We computed the band gap on the k-point mesh and net spin moment per atom of 6 crystals that contain oxygen with PBE+U in VASP. The values are listed below. Gaps under 0.1 eV are given as zero. The mean atomic mass in the table is not a result of the calculations. It follows directly from the chemical formula.

<table>
<tr><th>crystal</th><th>gap on the k-point mesh (eV)</th><th>net moment per atom (μB)</th><th>mean atomic mass (u)</th></tr>
<tr><td>FeI3O9 (P6_3)</td><td>2.7</td><td>0.0</td><td>44.7</td></tr>
<tr><td>Ca3LiVO6 (R-3c)</td><td>2.0</td><td>0.0</td><td>24.9</td></tr>
<tr><td>Sr3Co2O5 (Immm)</td><td>1.7</td><td>0.0</td><td>46.1</td></tr>
<tr><td>V4Zn2O9 (P1)</td><td>0.9</td><td>0.4</td><td>31.9</td></tr>
<tr><td>SrFe2As2O8 (R-3)</td><td>0.2</td><td>0.6</td><td>36.7</td></tr>
<tr><td>NiPbBO4 (Ccc2)</td><td>0.0</td><td>0.3</td><td>48.7</td></tr>
</table>

Looking down the table, one sees that the band gap on the k-point mesh mostly runs opposite to the net spin moment per atom: crystals with a larger net spin moment per atom usually have a smaller band gap on the k-point mesh. A comparison of V4Zn2O9 with NiPbBO4 runs against this tendency: V4Zn2O9 has a larger net spin moment per atom (0.4 μB against 0.3 μB), and yet its band gap on the k-point mesh, 0.9 eV, is larger than the 0.0 eV of NiPbBO4.